Band gap, density and mean nearest-neighbour distance for crystals that contain chlorine

Here we collect 10 crystals that contain chlorine. For each one the table gives the band gap, density and mean nearest-neighbour distance, calculated with r2SCAN using VASP.

| crystal | structure | band gap (eV) | density (g/cm³) | mean nearest-neighbour distance (Å) |
|---|---|---|---|---|
| CdCl2 | Pbcn | 3.2 | 4.11 | 2.62 |
| Zn2PCl | P3m1 | 0.0 | 3.64 | 2.33 |
| Cs3Mg3Br5Cl4 | P-1 | 4.9 | 3.72 | 2.79 |
| Ga4As2BrCl | Pm | 1.1 | 4.10 | 2.45 |
| Mg2CuCl2O2 | I4/mmm | 0.0 | 3.30 | 2.21 |
| BiCl3 | ReO3 type | 1.5 | 3.34 | 2.70 |
| K2SeBr3Cl3 | R3m | 2.3 | 3.13 | 2.73 |
| TlPbCl3 | Pnma | 3.3 | 5.80 | 2.95 |
| K2CuSbCl6 | Fm-3m | 0.8 | 2.96 | 2.72 |
| YTeCl | P6_3mc | 2.0 | 4.26 | 2.88 |

On the whole, a larger band gap goes with a larger mean nearest-neighbour distance in this table. Expect some exceptions. Compare CdCl2 with K2CuSbCl6: CdCl2 has a larger band gap (3.2 eV versus 0.8 eV), and still its mean nearest-neighbour distance of 2.62 Å is smaller than the 2.72 Å of K2CuSbCl6. Among these crystals, TlPbCl3 has the largest mean nearest-neighbour distance (2.95 Å) and Mg2CuCl2O2 the smallest (2.21 Å).